For 16 crystals that contain molybdenum, the formation energy and density of states near the Fermi level were calculated with SCAN in VASP. The values are given below.

| crystal | formation energy (eV/atom) | DOS within 0.2 eV of the Fermi level (states/eV per atom) |
|---|---|---|
| Mo3Ge5Sn2 (I-4m2) | 0.57 | 0.730 |
| WMo (Ama2) | 0.10 | 0.409 |
| WMo3 (P2/m) | -0.01 | 0.509 |
| WMo (Cmmm) | -0.01 | 0.475 |
| Al2W3Mo3 (R32) | -0.17 | 0.428 |
| VMoSi2 (Pmmm) | -0.18 | 0.644 |
| Ti2Al6Mo (C222) | -0.18 | 0.869 |
| Al2Ru3Mo3 (R32) | -0.25 | 0.691 |
| HfMoSi2 (Pmm2) | -0.30 | 0.414 |
| TiMoSi2 (P-6m2) | -0.34 | 0.423 |
| NbMo3N4 (P2/m) | -0.62 | 0.467 |
| ZrMo3N4 (P2/m) | -0.75 | 0.437 |
| TaMoN2 (P-6m2) | -0.80 | 0.443 |
| TiMo3N4 (P2/m) | -0.82 | 0.414 |
| TiMo2N (P4/nmm) | -0.89 | 0.559 |
| HfMoN2 (P-6m2) | -1.00 | 0.569 |

Ti2Al6Mo has the highest density of states near the Fermi level (0.869 states/eV per atom) and WMo (Ama2) the lowest density of states near the Fermi level (0.409 states/eV per atom). No tendency linking the formation energy to the density of states near the Fermi level can be made out from these values. For WMo (Ama2) and TiMo3N4, the densities of states near the Fermi level nearly coincide at 0.409 states/eV per atom and 0.414 states/eV per atom, whereas the formation energy is 0.10 eV/atom for WMo (Ama2) and -0.82 eV/atom for TiMo3N4. Mean density of states near the Fermi level: 0.663 states/eV per atom for the 3 crystals that contain aluminium, 0.499 states/eV per atom for all others.